We start from a table of 6 crystals with the zinc-blende structure. The columns give the minimum direct gap and lattice parameter a, which were obtained from mBEEF calculations run in VASP 6.6.1.

| crystal | minimum direct gap (eV) | a (Å) |
|---|---|---|
| MgSe | 3.8 | 5.9373 |
| BP | 3.8 | 4.5162 |
| ZnSe | 1.9 | 5.7271 |
| CdS | 1.8 | 5.9108 |
| ZnTe | 1.6 | 6.1581 |
| CdSe | 1.2 | 6.1659 |

Now compare minimum direct gap with lattice parameter a. On the whole, the crystals with a larger minimum direct gap are the ones whose lattice parameter a is smaller. Compare MgSe and ZnSe. MgSe has the larger minimum direct gap, 3.8 eV against 1.9 eV. But its lattice parameter a, 5.9373 Å, is larger than the 5.7271 Å of ZnSe.